### Volume per atom and density for a set of crystals that contain niobium

We calculated the volume per atom and density of 9 crystals that contain niobium with vdW-DF. The runs were done in SIESTA. The table shows the results. The mean atomic mass comes from the formula, not from the calculations.

```
crystal	structure	volume per atom (Å³)	mean atomic mass (u)	density (g/cm³)
Li2NbMn3O8	C2/m	11.47	29	4.1
NbAlO4	P-4m2	10.43	31	4.9
NbWS4	P-6m2	20.46	67	5.5
Ca2ScNbO6	P4/mmm	13.43	31	3.9
Nb3Se4	P6_3/m	23.34	85	6.0
Nb4Mo2C3N3	P3m1	11.06	53	8.0
NbSi2	Cmcm	15.92	50	5.2
Nb3S4	P6_3/m	20.31	58	4.8
NbMoCN	R3m	11.30	54	7.9
```

The mean atomic mass and the volume per atom tend to rise together. A higher mean atomic mass mostly goes with a larger volume per atom. The tendency does not hold for Nb4Mo2C3N3 and Ca2ScNbO6. The mean atomic mass of Nb4Mo2C3N3 is higher (53 u, against 31 u for Ca2ScNbO6). Its volume per atom is smaller (11.06 Å³, against 13.43 Å³). The mean volume per atom is 11.78 Å³ for the crystals that contain oxygen. There are 3 of them. The mean for all other crystals is 17.07 Å³. The volume per atom is largest for Nb3Se4 (23.34 Å³) and smallest for NbAlO4 (10.43 Å³).